# A survey of work function, surface energy and density of states near the Fermi level in films with (11-20) faces

All entries in the table below, the work function, surface energy and density of states near the Fermi level of 8 films with (11-20) faces, are results of calculations with LDA performed in VASP 6.6.1.

| crystal | crystal structure | film | work function (eV) | surface energy (J/m²) | DOS within 0.2 eV of the Fermi level (states/eV per atom) |
|---|---|---|---|---|---|
| GaInTe2(11-20) | R-3m | 8.3 Å | 4.81 | 0.388 | 0.36 |
| MoP(11-20) | WC type | 4.8 Å | 4.95 | 2.684 | 0.43 |
| TaNbC2(11-20) | R-3m | 7.8 Å | 4.23 | 3.761 | 0.53 |
| HfTiTaN3(11-20) | P3m1 | 4.6 Å | 3.99 | 3.071 | 0.57 |
| TiS(11-20) | WC type | 6.4 Å | 3.96 | 2.101 | 0.98 |
| LuCoTeSe(11-20) | P3m1 | 7.5 Å | 4.17 | 1.048 | 0.98 |
| CoAg(11-20) | WC type | 6.6 Å | 4.70 | 1.433 | 1.10 |
| CoIr(11-20) | R-3m | 5.2 Å | 5.20 | 3.306 | 1.49 |

No clear connection between the density of states near the Fermi level and the surface energy emerges from these data. Averaged over the 3 crystals that contain cobalt, the density of states near the Fermi level is 1.19 states/eV per atom, compared with 0.57 states/eV per atom for the remaining ones.